Using FLEUR, the minimum direct gaps of the 6 crystals that contain fluorine collected in this table were computed with LDA+SOC. Prior to computing the properties, each structure was relaxed with r2SCAN. The column of mean atomic masses is derived from the formulas rather than computed.

| crystal | structure | minimum direct gap (eV) | mean atomic mass (u) |
|---|---|---|---|
| KF | rock salt | 5.9 | 29.05 |
| RbF | rock salt | 5.4 | 52.23 |
| CsF | rock salt | 5.4 | 75.95 |
| PbClF | P4/nmm | 3.0 | 87.22 |
| PbBrF | P4/nmm | 2.2 | 102.03 |
| PbIF | P4/nmm | 1.6 | 117.70 |

In most cases, a larger minimum direct gap goes together with a lower mean atomic mass.